Each of the 18 crystals that contain niobium in the table was calculated with PET-OMat-S in UPET 0.3.1, and the rows give the resulting volume per atom, Young's modulus and transverse speed of sound.

```
crystal         structure  volume per atom (Å³)  Young's modulus (GPa)  transverse speed of sound (km/s)
Nb2Mo2Se5S             Pm                19.591                   90.0                               2.3
Ta3NbGe4Bi2Sb2       I4mm                20.128                  175.5                               2.5
Ta2Nb4CN2              C2                13.863                  269.2                               3.2
TaNb5C6              Amm2                11.727                  230.8                               3.2
Ta3NbAsP3              Cm                16.385                  271.4                               3.2
TiTaNbN3             P3m1                10.499                  281.4                               3.3
HfNbCo4Si4           Cmmm                13.117                  251.0                               3.5
TaNbCN               Pma2                11.035                  382.8                               3.6
TaNbCN               Pmma                11.037                  383.6                               3.6
Hf2Nb3C2N3           C2/m                11.587                  349.3                               3.7
TaNb3P3N               Pm                14.901                  295.1                               3.8
Nb5W3C8            I4/mmm                11.057                  403.9                               3.9
TiNb4CN4              R3m                10.878                  304.6                               3.9
Ta2NbCN2             P3m1                11.193                  477.9                               4.0
Hf2TaNb2C5           C2/m                11.774                  439.7                               4.0
HfNb2C3              Immm                11.757                  418.2                               4.2
Ti2NbN3              Immm                10.106                  358.5                               4.7
TiNbSi4              F222                14.498                  279.7                               4.9
```

In most pairs of crystals, the one with the higher Young's modulus also has the higher transverse speed of sound. The tendency does not hold for TaNbCN (Pmma) compared with TiNbSi4. With 383.6 GPa its Young's modulus is higher than the 279.7 GPa of TiNbSi4, while its transverse speed of sound of 3.6 km/s is lower than 4.9 km/s. The 10 crystals that contain carbon have a mean Young's modulus of 366.0 GPa, the others one of 250.3 GPa.